For 10 crystals of space group P-4m2 that contain carbon, the lattice parameter a and bulk modulus given below were calculated with PBEsol using the unnamed plane-wave code.

| crystal | a (Å) | bulk modulus (GPa) |
|---|---|---|
| GePb2C | 4.01 | 57 |
| GePb4C3 | 3.84 | 70 |
| GeSn2C | 3.91 | 78 |
| GeSn4C3 | 3.72 | 102 |
| Si4GeC3 | 3.21 | 167 |
| WGeC2 | 3.24 | 186 |
| MoSiC2 | 3.12 | 217 |
| WSiC2 | 3.14 | 222 |
| TaNbC2 | 3.39 | 228 |
| VWC2 | 3.23 | 243 |

- GePb2C has the largest lattice parameter a in the table, 4.01 Å, and MoSiC2 the smallest, 3.12 Å.
- The bulk modulus and the lattice parameter a tend to move in opposite directions: a higher bulk modulus usually means a smaller lattice parameter a.
- TaNbC2 and Si4GeC3 go against this tendency: TaNbC2 has the higher bulk modulus (228 GPa against 167 GPa), yet its lattice parameter a, 3.39 Å, is larger than that of Si4GeC3, 3.21 Å.
- A mean lattice parameter a of 3.16 Å holds for the 3 crystals that contain silicon, against 3.62 Å for the rest.